### Crystals that contain nitrogen compared by Poisson's ratio, transverse speed of sound, density and mean nearest-neighbour distance

This table covers 14 crystals that contain nitrogen. Its columns hold the Poisson's ratio, transverse speed of sound, density and mean nearest-neighbour distance, which we obtain from MACE-MPA-0 calculations in MACE 0.3.16.

```
crystal,Poisson's ratio,transverse speed of sound (km/s),density (g/cm³),mean nearest-neighbour distance (Å)
CuSeCN (R3m),0.40,1.654,3.5,1.52
Ta5WN3 (Cm),0.34,2.656,15.6,2.14
GaIn5AsN5 (Cm),0.33,2.480,6.4,2.15
Hf5GeN8 (Pm),0.31,2.261,8.4,2.01
ScN (P6_3/mmc),0.30,4.617,3.7,2.15
Fe2Ni2N (P4/mmm),0.29,3.361,7.7,2.02
Zr2TaNbN4 (P-6m2),0.28,4.063,9.3,2.23
ZrHfTi2N4 (Cccm),0.28,4.043,8.1,2.18
HfTiVN3 (P3m1),0.28,3.803,8.8,2.13
Si3Pb3N8 (P-6),0.28,2.252,6.7,1.87
AlN (zinc blende),0.26,6.043,3.2,1.91
Hf5C2N3 (C2/m),0.24,3.704,13.4,2.26
Si2N2O (Cmc2_1),0.21,5.851,2.7,1.68
Sc6InN7 (R-3m),0.20,5.286,4.9,2.26
```

The transverse speed of sound is highest for AlN and lowest for CuSeCN: 6.043 km/s against 1.654 km/s. Crystals with a higher transverse speed of sound mostly have a lower Poisson's ratio. Compare ScN and Hf5C2N3. The transverse speed of sound of ScN is higher, 4.617 km/s against 3.704 km/s, but its Poisson's ratio is higher: 0.30 against 0.24.